The following 7 crystals of space group P4/mmm are listed with their volume per atom and Drude plasma energy, as calculated with LDA in the program VASP 6.6.1.

```
crystal  volume per atom (Å³)  Drude plasma energy (eV)
NbMo                    16.39                      8.57
ZnPt                    13.69                      7.61
RhW                     14.18                      7.43
AuPt                    15.70                      7.12
CoW                     12.44                      6.62
ZrNbC2                  11.64                      5.91
Al2CoRu                 12.03                      5.22
```

On the whole, the Drude plasma energy and the volume per atom rise together: where the Drude plasma energy is higher, the volume per atom is mostly larger too. One counterexample is ZnPt, whose Drude plasma energy of 7.61 eV is higher than that of AuPt (7.12 eV), although its volume per atom, 13.69 Å³, is smaller than the 15.70 Å³ of AuPt.